Elastic constant C44, Poisson's ratio, elastic constant C12 and elastic constant C11 of crystals of three elements

The elastic constant C44, Poisson's ratio, elastic constant C12 and elastic constant C11 given below were computed for 14 crystals of three elements at the HSE06 level, with the unnamed code used for all runs.

```json
[
  {"crystal": "Sc2AlN3", "structure": "I4/mmm", "C44 (GPa)": 202.56, "Poisson's ratio": 0.190, "C12 (GPa)": 55.97, "C11 (GPa)": 466.5},
  {"crystal": "Ti4C3N", "structure": "Pm-3m", "C44 (GPa)": 228.21, "Poisson's ratio": 0.192, "C12 (GPa)": 143.29, "C11 (GPa)": 578.3},
  {"crystal": "Y3InN", "structure": "Pm-3m", "C44 (GPa)": 72.23, "Poisson's ratio": 0.192, "C12 (GPa)": 45.17, "C11 (GPa)": 186.7},
  {"crystal": "BaGeO3", "structure": "cubic perovskite", "C44 (GPa)": 166.14, "Poisson's ratio": 0.214, "C12 (GPa)": 122.57, "C11 (GPa)": 286.4},
  {"crystal": "SrGeO3", "structure": "cubic perovskite", "C44 (GPa)": 162.16, "Poisson's ratio": 0.217, "C12 (GPa)": 125.08, "C11 (GPa)": 334.6},
  {"crystal": "Sc2InN3", "structure": "I4/mmm", "C44 (GPa)": 157.78, "Poisson's ratio": 0.223, "C12 (GPa)": 75.12, "C11 (GPa)": 419.9},
  {"crystal": "BaSiO3", "structure": "cubic perovskite", "C44 (GPa)": 230.90, "Poisson's ratio": 0.226, "C12 (GPa)": 165.30, "C11 (GPa)": 299.2},
  {"crystal": "BaTiO3", "structure": "cubic perovskite", "C44 (GPa)": 137.76, "Poisson's ratio": 0.231, "C12 (GPa)": 118.41, "C11 (GPa)": 320.6},
  {"crystal": "CaGeO3", "structure": "cubic perovskite", "C44 (GPa)": 149.13, "Poisson's ratio": 0.232, "C12 (GPa)": 128.91, "C11 (GPa)": 360.7},
  {"crystal": "KTaO3", "structure": "cubic perovskite", "C44 (GPa)": 109.51, "Poisson's ratio": 0.234, "C12 (GPa)": 85.14, "C11 (GPa)": 466.2},
  {"crystal": "NaTaO3", "structure": "cubic perovskite", "C44 (GPa)": 87.67, "Poisson's ratio": 0.260, "C12 (GPa)": 80.71, "C11 (GPa)": 490.3},
  {"crystal": "TaAgO3", "structure": "cubic perovskite", "C44 (GPa)": 73.07, "Poisson's ratio": 0.299, "C12 (GPa)": 107.82, "C11 (GPa)": 464.1},
  {"crystal": "SrTiO3", "structure": "R3m", "C44 (GPa)": 45.11, "Poisson's ratio": 0.301, "C12 (GPa)": 97.35, "C11 (GPa)": 309.3},
  {"crystal": "CdBiO3", "structure": "R3", "C44 (GPa)": 30.46, "Poisson's ratio": 0.352, "C12 (GPa)": 121.35, "C11 (GPa)": 206.6}
]
```

The highest Poisson's ratio in the table is found for CdBiO3 (0.352), and the lowest Poisson's ratio for Sc2AlN3 (0.190). Elastic constant C44 and Poisson's ratio run roughly against each other: the crystals with a higher elastic constant C44 mostly have a lower Poisson's ratio. An exception is found for CaGeO3 and Y3InN: CaGeO3 has the higher elastic constant C44 of the two (149.13 GPa against 72.23 GPa), yet its Poisson's ratio is higher (0.232 against 0.192).